SIESTA calculations at the PBEsol level were carried out for 10 titanium-doped crystals, and the resulting substitution energy and density of states near the Fermi level are tabulated below.

| crystal | crystal structure | defect | substitution energy (eV) | DOS within 0.4 eV of the Fermi level (states/eV per atom) |
|---|---|---|---|---|
| Sc | hcp | Ti-doped, cell of 36 atoms | 0.315 | 1.68 |
| WMo2 | I4/mmm | Ti-doped, cell of 27 atoms | -0.832 | 0.55 |
| Ni8Si3Ge | Pm | Ti-doped, cell of 24 atoms | 0.465 | 0.54 |
| SrCaZr2Al8 | R3m | Ti-doped, cell of 48 atoms | 0.841 | 0.49 |
| MnAl6 | Cmcm | Ti-doped, cell of 28 atoms | 1.347 | 0.45 |
| TaVC2 | R-3m | Ti-doped, cell of 28 atoms | -0.835 | 0.41 |
| TaNb2C3 | P2/m | Ti-doped, cell of 24 atoms | -0.722 | 0.34 |
| ZrN | rock salt | Ti-doped, cell of 32 atoms | 0.400 | 0.31 |
| ScCuSi | P-62m | Ti-doped, cell of 27 atoms | 0.520 | 0.28 |
| YSc2N3 | P-3m1 | Ti-doped, cell of 36 atoms | -0.322 | 0.07 |

The density of states near the Fermi level ranges from 0.07 states/eV per atom for Ti-doped YSc2N3 to 1.68 states/eV per atom for Ti-doped Sc. The substitution energy and the density of states near the Fermi level do not appear to be related in any clear way here. The energies listed are for neutral defects, the atoms being exchanged with the pure elements.